For 10 crystals of four elements, we calculated the effective electron mass and minimum direct gap with PBE+U, using VASP, and collect the results here. Before these calculations, the crystal structures were relaxed with PBEsol. Calculations of this kind do not show whether all of these crystals can be made, and some exist only on paper.

```json
[
  {"crystal": "Mg2Zn3CdO6 (P3m1)", "electron mass (mₑ)": 0.258, "minimum direct gap (eV)": 1.87},
  {"crystal": "CdSiH2O4 (Pm)", "electron mass (mₑ)": 0.338, "minimum direct gap (eV)": 2.70},
  {"crystal": "GaInCu2O4 (P-3m1)", "electron mass (mₑ)": 0.368, "minimum direct gap (eV)": 1.75},
  {"crystal": "NaMgHBr2 (Pmmm)", "electron mass (mₑ)": 0.375, "minimum direct gap (eV)": 4.00},
  {"crystal": "ZnBe3Se2S2 (R3m)", "electron mass (mₑ)": 0.383, "minimum direct gap (eV)": 2.91},
  {"crystal": "MgCuHBr2 (P2/m)", "electron mass (mₑ)": 0.467, "minimum direct gap (eV)": 2.97},
  {"crystal": "KYSi2O6 (I-42m)", "electron mass (mₑ)": 0.480, "minimum direct gap (eV)": 3.64},
  {"crystal": "KZnInH6 (P-6m2)", "electron mass (mₑ)": 0.488, "minimum direct gap (eV)": 1.78},
  {"crystal": "Li2NbBiO6 (R-3)", "electron mass (mₑ)": 0.678, "minimum direct gap (eV)": 1.78},
  {"crystal": "Mg2SeSO8 (Amm2)", "electron mass (mₑ)": 0.684, "minimum direct gap (eV)": 3.72}
]
```

Here the effective electron mass does not follow the minimum direct gap in any obvious way. The largest effective electron mass in the table belongs to Mg2SeSO8 (0.684 mₑ), the smallest to Mg2Zn3CdO6 (0.258 mₑ).